We calculated the volume per atom, density and lattice parameter c of 7 crystals of space group C2/m that contain oxygen with RPBE in SIESTA and list the results below.

| crystal | volume per atom (Å³) | density (g/cm³) | c (Å) |
|---|---|---|---|
| Li2CO3 | 9.785 | 2.1 | 5.556 |
| ScAlO3 | 11.719 | 3.4 | 5.907 |
| Mg3ZnO4 | 10.174 | 4.1 | 5.311 |
| AlGaO3 | 10.655 | 4.5 | 5.801 |
| LiCo2CuO4 | 10.251 | 5.1 | 5.057 |
| Ba2LaNbO6 | 16.969 | 5.9 | 6.253 |
| HfTiO4 | 13.249 | 6.1 | 7.861 |

Ordered by lattice parameter c, the crystals fall roughly into the same order of volume per atom. The trend does not hold for Li2CO3 relative to LiCo2CuO4. The lattice parameter c is larger for Li2CO3 (5.556 Å) than for LiCo2CuO4 (5.057 Å), while the volume per atom is smaller for Li2CO3 (9.785 Å³) than for LiCo2CuO4 (10.251 Å³). The volume per atom ranges from 9.785 Å³ for Li2CO3 to 16.969 Å³ for Ba2LaNbO6.